### Crystals that contain oxygen, minimum optical phonon frequency, mean nearest-neighbour distance, formation energy and maximum zone-centre phonon frequency without LO shift

Below are 12 crystals that contain oxygen with their minimum optical phonon frequency, mean nearest-neighbour distance, formation energy and maximum zone-centre phonon frequency without LO shift. I computed every value in SevenNet 0.13.0 at the SevenNet-l3i5+D3(BJ) level.

```
crystal       structure  min. optical phonon at Γ (cm⁻¹)  mean nearest-neighbour distance (Å)  formation energy (eV/atom)  max. phonon at Γ, no LO shift (cm⁻¹)
HfTi2Pb3O9         Cmmm                             −178                                 2.10                      −2.434                                 790.2
KCdHCO3           P-6m2                             −162                                 1.66                      −1.223                                1429.2
LaLuMgO4           Aem2                             −149                                 2.07                      −3.278                                 688.5
NaCdBO3            C2/c                             −119                                 1.73                      −1.841                                1195.3
Ba7CaHf8O24       Pm-3m                              −84                                 2.25                      −3.460                                 817.5
ZrSi3Sn2O12          P1                               42                                 1.72                      −2.362                                1064.9
GaInCu2O4         P-3m1                               45                                 1.91                      −1.203                                 712.6
Ba2Zr2Ti3O12        R-3                               88                                 2.01                      −3.135                                 729.0
ScBiO4              I-4                               89                                 1.99                      −1.601                                 765.1
YScTa2O8             P2                               96                                 1.97                      −3.253                                 804.8
GaInO3              R-3                              131                                 2.00                      −1.757                                 630.3
Y2ScInO6             R3                              147                                 2.13                      −3.108                                 601.8
```

I see a tendency for crystals with a higher formation energy to have a smaller mean nearest-neighbour distance, with some exceptions. HfTi2Pb3O9 has a higher formation energy than YScTa2O8 (−2.434 eV/atom against −3.253 eV/atom), yet its mean nearest-neighbour distance is larger (2.10 Å against 1.97 Å). The tendency likewise fails for ScBiO4 against ZrSi3Sn2O12. The formation energy is higher for ScBiO4 (−1.601 eV/atom) than for ZrSi3Sn2O12 (−2.362 eV/atom), while the mean nearest-neighbour distance is larger for ScBiO4 (1.99 Å) than for ZrSi3Sn2O12 (1.72 Å). The formation energy is highest for GaInCu2O4, at −1.203 eV/atom, and lowest for Ba7CaHf8O24, at −3.460 eV/atom. A note on the phonon frequencies: negative entries stand for imaginary frequencies, and any such entry means that the structure is unstable in this form.